This table holds calculated maximum atomic spin moment and density of states near the Fermi level for 6 point defects in crystals that contain oxygen. The calculations used RPBE and were run in SIESTA. The geometries used here come from a prior PBEsol relaxation.

```json
[
  {"crystal": "NaNiO2", "crystal structure": "C2/m", "defect": "12.5% N", "max. spin moment of an atom (μB)": 0.740, "DOS within 0.4 eV of the Fermi level (states/eV per atom)": 0.34},
  {"crystal": "NbVO4", "crystal structure": "P-42_1m", "defect": "H interstitial, cell of 25 atoms", "max. spin moment of an atom (μB)": 1.809, "DOS within 0.4 eV of the Fermi level (states/eV per atom)": 0.34},
  {"crystal": "IrO2", "crystal structure": "Pa-3", "defect": "Fe-doped, cell of 24 atoms", "max. spin moment of an atom (μB)": 1.488, "DOS within 0.4 eV of the Fermi level (states/eV per atom)": 0.58},
  {"crystal": "InFeO3", "crystal structure": "P6_3/mmc", "defect": "In vacancy, cell of 29 atoms", "max. spin moment of an atom (μB)": 2.946, "DOS within 0.4 eV of the Fermi level (states/eV per atom)": 0.36},
  {"crystal": "Ba2Mn2Bi2O", "crystal structure": "P6_3/mmc", "defect": "8.33% Ga", "max. spin moment of an atom (μB)": 4.519, "DOS within 0.4 eV of the Fermi level (states/eV per atom)": 0.29},
  {"crystal": "Al2NiO4", "crystal structure": "spinel", "defect": "Sb-doped, cell of 28 atoms", "max. spin moment of an atom (μB)": 1.468, "DOS within 0.4 eV of the Fermi level (states/eV per atom)": 0.28}
]
```

No clear link between the density of states near the Fermi level and the maximum atomic spin moment is seen here. Fe-doped IrO2 and Sb-doped Al2NiO4 mark the two ends of the density of states near the Fermi level range. The value is 0.58 states/eV per atom for Fe-doped IrO2 and 0.28 states/eV per atom for Sb-doped Al2NiO4.